A data brief on crystals of space group Fddd that contain carbon: lattice parameter b and lattice parameter c

Listed here are 7 crystals of space group Fddd that contain carbon together with their lattice parameter b and lattice parameter c. The values come from PBE+U calculations run in VASP.

```
crystal  b (Å)  c (Å)
EuMn2C2   8.63   9.24
GdPd2C2   9.08   9.25
EuIr2C2   9.59   9.77
EuPd2C2   9.51   9.82
EuRu2C2   9.14   9.98
EuOs2C2   9.25  10.07
EuPt2C2  10.12  10.98
```

The lattice parameter c is largest for EuPt2C2 and smallest for EuMn2C2, with values of 10.98 Å and 9.24 Å. Crystals with a larger lattice parameter c tend to have a larger lattice parameter b as well. The trend does not hold for EuRu2C2 and EuIr2C2. Although EuRu2C2 has a larger lattice parameter c (9.98 Å versus 9.77 Å), its lattice parameter b is smaller, at 9.14 Å compared with 9.59 Å.